## Densities across crystals of space group P4/mmm

VASP calculations with r2SCAN gave the densities of the 10 crystals of space group P4/mmm set out in the table. Unlike the other columns, the mean atomic mass is not a computed quantity but follows from the formula.

```
crystal  mean atomic mass (u)  density (g/cm³)
La2AsN                   91.7             6.15
Sn2TeSe                 111.0             6.17
GaCuSe2                  72.8             6.62
NaScSe2                  56.5             4.31
TaSn                    149.8            12.66
Al3Au                    69.5             7.12
NaH                      12.0             1.59
TiSi                     38.0             4.40
CuAu                    130.3            14.84
Ti3Al5                   34.8             3.66
```

The highest density in the table belongs to CuAu (14.84 g/cm³), and the lowest to NaH (1.59 g/cm³). Where the mean atomic mass is higher, the density is mostly higher as well, though not in every case. La2AsN goes against this: its mean atomic mass is higher than that of Al3Au (91.7 u against 69.5 u), yet its density is lower (6.15 g/cm³ against 7.12 g/cm³). Why is La2AsN less dense than Al3Au when its atoms are heavier? Its volume per atom is 24.7 Å³, against 16.2 Å³, and that more than cancels the extra mass.